Formation energy and transverse speed of sound across crystals that contain tin

We now look at 15 crystals that contain tin. Their formation energy and transverse speed of sound, as given below, come from SevenNet-l3i5 calculations carried out in SevenNet.

```
crystal                    formation energy (eV/atom)  transverse speed of sound (km/s)
SiGe2SnO8 (Pmmm)                              -1.7372                             4.588
Hf2SiSnO8 (Pmmn)                              -2.7324                             3.740
BaSnO3 (cubic perovskite)                     -2.1840                             3.622
ScGaSnO5 (P2/m)                               -2.3086                             3.475
Mg2SiSnO6 (Cc)                                -2.3096                             3.327
MgZnSn2O6 (R3)                                -1.7959                             3.083
Si4GeSnO12 (C2)                               -2.3332                             2.965
SnO2 (Fd-3m)                                  -1.4467                             2.962
Ba2Ti4SnPbO12 (Amm2)                          -2.7114                             2.573
Sn2SeO3 (R-3m)                                -1.1257                             2.435
InW6Sn (Pm-3)                                  0.3646                             1.924
Ta5NbHgSn (Pmm2)                               0.0510                             1.597
NiAuSn2 (P3m1)                                -0.2251                             1.466
Ga2Pd3Sn2 (Cm)                                -0.4652                             1.357
Cu2AgAuSn4 (P3m1)                             -0.0517                             1.331
```

There is a general tendency for the transverse speed of sound to be lower in crystals whose formation energy is higher. An exception appears with SiGe2SnO8 and Ba2Ti4SnPbO12. The transverse speed of sound of SiGe2SnO8 is higher (4.588 km/s, against 2.573 km/s for Ba2Ti4SnPbO12), even though SiGe2SnO8 has the higher formation energy (-1.7372 eV/atom, against -2.7114 eV/atom). A similar case involves BaSnO3 and Si4GeSnO12. Comparing the two, BaSnO3 has the higher formation energy at -2.1840 eV/atom, whereas Si4GeSnO12 has -2.3332 eV/atom. Even so, the transverse speed of sound of BaSnO3 is higher than that of Si4GeSnO12, 3.622 km/s against 2.965 km/s.

A word of caution: such calculations say nothing about whether all of these crystals can be made, and some of them exist only on paper.